# Crystals of space group C222_1: minimum direct gaps

The table below lists the minimum direct gaps of 10 crystals of space group C222_1, calculated with HSE06@PBE in GPAW 26.7.0. Each crystal structure was first relaxed with r2SCAN, and the calculations were then performed on the relaxed structures. Note the mean atomic mass column: it comes straight from the formula rather than from the calculations.

```
crystal     mean atomic mass (u)  minimum direct gap (eV)
SiO2                        20.0                    7.517
AlPO4                       20.3                    7.491
SnPbF4                      67.0                    4.125
Na2HgSiO4                   42.3                    3.251
K4ZnP2                      40.5                    1.828
K4ZnSb2                     66.5                    1.524
K4ZnAs2                     53.1                    1.481
AlGa2Sb2As                  80.8                    1.011
K4ZnBi2                     91.4                    0.939
AlB2Sb3                     69.0                    0.893
```

Crystals with a higher mean atomic mass tend to have a smaller minimum direct gap, although the trend is not perfect. Compare SnPbF4 with K4ZnP2: SnPbF4 has the higher mean atomic mass (67.0 u against 40.5 u) but the larger minimum direct gap (4.125 eV against 1.828 eV). For the 3 crystals that contain oxygen, the mean minimum direct gap comes to 6.086 eV. For all other crystals it is 1.686 eV. SiO2 has the largest minimum direct gap in the table, at 7.517 eV, whereas the smallest minimum direct gap belongs to AlB2Sb3, at 0.893 eV. The minimum direct gap does not change in one direction along the series K4ZnP2 1.828 eV, K4ZnAs2 1.481 eV, K4ZnSb2 1.524 eV, K4ZnBi2 0.939 eV, even though only one element is replaced down its group.